**Calculated formation energies of crystals that contain phosphorus**

The formation energies in this table belong to 10 crystals that contain phosphorus and result from calculations with PBEsol in Quantum ESPRESSO 7.5. Unlike the other columns, the mean atomic mass comes from the chemical formula, not from a calculation.

```json
[
  {"crystal": "GaBP2O8 (P-4)", "formation energy (eV/atom)": -2.2637, "mean atomic mass (u)": 23},
  {"crystal": "Ni6AsP2 (P-6)", "formation energy (eV/atom)": -0.4630, "mean atomic mass (u)": 54},
  {"crystal": "AlB5P2N4 (Cm)", "formation energy (eV/atom)": -0.5565, "mean atomic mass (u)": 17},
  {"crystal": "In2AsP (F-43m)", "formation energy (eV/atom)": -0.1955, "mean atomic mass (u)": 84},
  {"crystal": "In7Sb2P5 (R3m)", "formation energy (eV/atom)": -0.1158, "mean atomic mass (u)": 86},
  {"crystal": "In3B2As3P2 (R3m)", "formation energy (eV/atom)": 0.1385, "mean atomic mass (u)": 65},
  {"crystal": "AlIn2SbP2 (P3m1)", "formation energy (eV/atom)": -0.1800, "mean atomic mass (u)": 73},
  {"crystal": "In5SbP4 (R3m)", "formation energy (eV/atom)": -0.1398, "mean atomic mass (u)": 82},
  {"crystal": "Ga4InP5 (I-4)", "formation energy (eV/atom)": -0.3608, "mean atomic mass (u)": 55},
  {"crystal": "Al2In4Sb3P3 (P3m1)", "formation energy (eV/atom)": -0.1391, "mean atomic mass (u)": 81}
]
```

Sort the table by mean atomic mass, and the formation energy mostly increases along with it. Compare In2AsP and In3B2As3P2: the mean atomic mass is 84 u for In2AsP and 65 u for In3B2As3P2, while the formation energy is -0.1955 eV/atom and 0.1385 eV/atom. So In2AsP has the higher mean atomic mass but a lower formation energy. If you average the formation energy over the 7 crystals that contain indium, you get -0.1418 eV/atom. For the remaining crystals you get -1.0944 eV/atom. In3B2As3P2 has the highest formation energy in the table, 0.1385 eV/atom, and GaBP2O8 has the lowest, -2.2637 eV/atom.

Keep in mind that the calculations say nothing about whether each crystal can actually be made, and some exist only on paper.